# Films with (11-20) faces that contain phosphorus and their surface energy and mean nearest-neighbour distance

We report the surface energy and mean nearest-neighbour distance of 6 films with (11-20) faces that contain phosphorus. The values were obtained from PET-OMAD-S calculations in UPET.

| crystal | crystal structure | film | surface energy (J/m²) | mean nearest-neighbour distance (Å) |
|---|---|---|---|---|
| Al3GaAs3P(11-20) | R3m | 6.0 Å | 0.826 | 2.405 |
| Ga2PN(11-20) | P3m1 | 7.0 Å | 0.462 | 2.000 |
| CsCd4P3(11-20) | R-3m | 10.9 Å | 0.459 | 2.688 |
| AlGaAsP(11-20) | P3m1 | 9.8 Å | 0.742 | 2.371 |
| Al2AsP(11-20) | R3m | 6.0 Å | 0.925 | 2.378 |
| WP(11-20) | WC type | 8.0 Å | 2.509 | 2.416 |

We find no clear link between the mean nearest-neighbour distance and the surface energy in this set. The highest surface energy in the table belongs to WP(11-20), at 2.509 J/m², and the lowest surface energy to CsCd4P3(11-20), at 0.459 J/m². With mean nearest-neighbour distance values of 2.405 Å and 2.416 Å, Al3GaAs3P(11-20) and WP(11-20) are close in mean nearest-neighbour distance. Their surface energy values, 0.826 J/m² and 2.509 J/m², are clearly apart.